## Results for crystals that contain zinc: minimum direct gaps

Here we turn to 11 crystals that contain zinc. Their minimum direct gaps, as listed in the table, come from calculations with rSCAN performed in GPAW. The crystal structures had been relaxed beforehand with PBE. The mean atomic mass is not a calculated result. It follows directly from the chemical formula.

```
crystal,minimum direct gap (eV),mean atomic mass (u)
ZnSiO3 (R32),4.057,28.29
MgZnO2 (R-3m),3.441,30.42
V2Zn2O7 (C2/m),2.758,31.33
ZnS (wurtzite),2.614,48.72
Zn2In2O5 (P6_3/mmc),1.146,48.93
Mg3ZnHg2S6 (P3m1),1.433,60.99
MgZnSe2 (P3m1),2.123,61.91
ZnCd2S3 (P3m1),1.590,64.40
Zn2TeSe (P-4m2),1.343,84.33
ZnTe (wurtzite),1.637,96.49
ZnCd3Te2Se2 (Cm),0.834,101.97
```

The largest minimum direct gap in the table, 4.057 eV, belongs to ZnSiO3, whereas ZnCd3Te2Se2 has the smallest, 0.834 eV. Where the minimum direct gap is larger, the mean atomic mass is usually lower. A comparison of ZnTe with Zn2In2O5 runs the other way. With 1.637 eV against 1.146 eV, the minimum direct gap of ZnTe is larger, while its mean atomic mass, 96.49 u against 48.93 u, is higher. The 4 crystals that contain oxygen have a mean minimum direct gap of 2.851 eV, compared with 1.653 eV for the rest.